We take 12 crystals of four elements and compare their band gaps, calculated with PBEsol using VASP. Mean atomic mass is read off the composition, so it is not a result of the runs.

```
crystal     structure  band gap (eV)  mean atomic mass (u)
LaRuAsO        P4/nmm           0.00                  82.7
ZnCdTeSe       Pmn2_1           0.57                  96.1
SbS2NF6          C2/m           2.60                  31.4
Cu2ZnSnSe4      I-42m           0.00                  78.4
H6C2SO2          Cmcm           6.13                   8.6
LaRuPO         P4/nmm           0.00                  71.7
Ga2In2AsP3       Cmm2           0.58                  67.1
Na4SrCaSi2      P-4m2           0.15                  34.5
SrCdSiS4         Ama2           2.73                  50.9
Ga2In2As3P       Cmm2           0.05                  78.1
LaBiS2F        P4/nmm           0.00                  86.2
LaAl2Ru2Si     P4/mmm           0.00                  70.5
```

As the band gap goes up, the mean atomic mass mostly goes down. The trend fails for ZnCdTeSe and LaRuPO. ZnCdTeSe leads in band gap, 0.57 eV to 0.00 eV, and yet its mean atomic mass of 96.1 u is higher than the 71.7 u of LaRuPO. One limit of these calculations is that they do not show whether the crystals can be made. Some of them are purely on paper.